This table gives the maximum atomic spin moments of 11 crystals that contain palladium. The figures were calculated, using vdW-DF within SIESTA. Note for reference: the atomic positions and cells were relaxed with PBEsol before these calculations were run. Bear in mind that the mean atomic mass is a property of the formula alone and not an output of the calculations.

```json
[
  {"crystal": "FeNi3Pd2 (P4mm)", "max. spin moment of an atom (μB)": 2.8, "mean atomic mass (u)": 74},
  {"crystal": "Fe2PdPt (Pmmm)", "max. spin moment of an atom (μB)": 2.9, "mean atomic mass (u)": 103},
  {"crystal": "Co2NiPd (P2_1/m)", "max. spin moment of an atom (μB)": 1.7, "mean atomic mass (u)": 71},
  {"crystal": "FePd6Pt (Cmcm)", "max. spin moment of an atom (μB)": 3.4, "mean atomic mass (u)": 111},
  {"crystal": "Co2Pd (Immm)", "max. spin moment of an atom (μB)": 1.7, "mean atomic mass (u)": 75},
  {"crystal": "MnFeNi3Pd3 (Pmm2)", "max. spin moment of an atom (μB)": 3.6, "mean atomic mass (u)": 76},
  {"crystal": "MnFePd6 (P4/mmm)", "max. spin moment of an atom (μB)": 3.8, "mean atomic mass (u)": 94},
  {"crystal": "V2Pd3PtGe2 (Pm)", "max. spin moment of an atom (μB)": 1.5, "mean atomic mass (u)": 95},
  {"crystal": "CoPd (P4/mmm)", "max. spin moment of an atom (μB)": 1.8, "mean atomic mass (u)": 83},
  {"crystal": "MnFe2Ni7Pd2 (Pmm2)", "max. spin moment of an atom (μB)": 3.4, "mean atomic mass (u)": 66},
  {"crystal": "CoPd (Pmma)", "max. spin moment of an atom (μB)": 1.9, "mean atomic mass (u)": 83}
]
```

We find no clear pattern linking the mean atomic mass to the maximum atomic spin moment in this set. If we separate out the 6 crystals that contain iron, their mean maximum atomic spin moment comes to 3.3 μB, compared with 1.7 μB for the rest.